**Overview of band gap and mean nearest-neighbour distance in crystals that contain sulfur**

For 12 crystals that contain sulfur, we calculated the band gap and mean nearest-neighbour distance with PBEsol in GPAW, and the results are collected below.

| crystal | structure | band gap (eV) | mean nearest-neighbour distance (Å) |
|---|---|---|---|
| KCSN | Pbcm | 3.90 | 1.7329 |
| RbHS | P2_1/m | 3.04 | 1.9102 |
| SiS2 | P3_221 | 2.21 | 2.1478 |
| Cd6TeSeS4 | R3 | 0.69 | 2.5499 |
| GeSb2S4 | I-4m2 | 0.00 | 2.6747 |
| Mg2Sn3SeS4 | Imm2 | 0.00 | 2.7015 |
| Na6CS | P-6m2 | 0.00 | 2.6399 |
| CuInS2 | Ama2 | 0.00 | 2.3261 |
| Cd4TeSe2S | P3m1 | 0.00 | 2.6108 |
| Hf2Si2TeS | P4mm | 0.00 | 2.6524 |
| CdSnS2 | P4/mmm | 0.00 | 2.7734 |
| NbS | I4_1md | 0.00 | 2.4888 |

In this set, KCSN has the smallest mean nearest-neighbour distance, at 1.7329 Å, and CdSnS2 the largest mean nearest-neighbour distance, at 2.7734 Å. A larger mean nearest-neighbour distance tends to go with a smaller band gap, although not in every case. This does not hold for Cd6TeSeS4 and CuInS2. The mean nearest-neighbour distance of Cd6TeSeS4 is larger (2.5499 Å against 2.3261 Å), but its band gap of 0.69 eV is larger than the 0.00 eV of CuInS2.